I computed the ionisation energy, electron affinity and minimum direct gap of 16 films that contain phosphorus at the HSE06@PBE level with GPAW, and the table below summarizes the values. All calculations used structures that had previously been relaxed with r2SCAN.

```
crystal,crystal structure,film,ionisation energy (eV),electron affinity (eV),minimum direct gap (eV)
AlGa3P2N2(010),Cm,7.0 Å,6.080,3.46,2.6
CdSnP2(110),I-42d,6.3 Å,5.704,4.57,1.3
GaInP2(11-20),P3m1,4.0 Å,6.101,3.50,2.7
Al2SbP(11-20),P3m1,18.4 Å,4.925,3.63,1.4
AlInP2(100),P-4m2,6.0 Å,5.766,4.62,1.5
BiPO4(001),Cmcm,7.2 Å,8.173,2.64,5.7
InP(11-20),wurtzite,6.2 Å,5.879,3.98,2.1
Ga5P4N(100),Imm2,7.4 Å,6.059,3.71,2.4
BaCd2P2(11-20),P-3m1,6.7 Å,4.203,3.08,1.1
In4AsP3(010),Cm,8.4 Å,5.668,3.70,2.0
AlIn2As2P(010),Imm2,6.2 Å,5.423,4.24,1.6
Ga6Sb2AsP3(100),C2,18.4 Å,5.183,3.87,1.3
AlGa2As2P(010),Cm,5.9 Å,5.695,4.67,1.4
Al2AsP(11-20),R3m,5.9 Å,5.867,4.81,1.1
ZnSnAsP(010),Cc,8.1 Å,5.418,4.19,1.6
Al5SbAs3P(010),Cm,8.1 Å,5.712,3.89,1.8
```

Crystals with a larger minimum direct gap tend to have a higher ionisation energy as well, although the trend is not without exceptions. For ZnSnAsP(010) and Al2AsP(11-20), the trend is reversed: ZnSnAsP(010) has the larger minimum direct gap of the two (1.6 eV and 1.1 eV), but the ionisation energy of ZnSnAsP(010) (5.418 eV) is lower than that of Al2AsP(11-20) (5.867 eV). The lowest ionisation energy in this set is that of BaCd2P2(11-20) (4.203 eV), and the highest is that of BiPO4(001) (8.173 eV).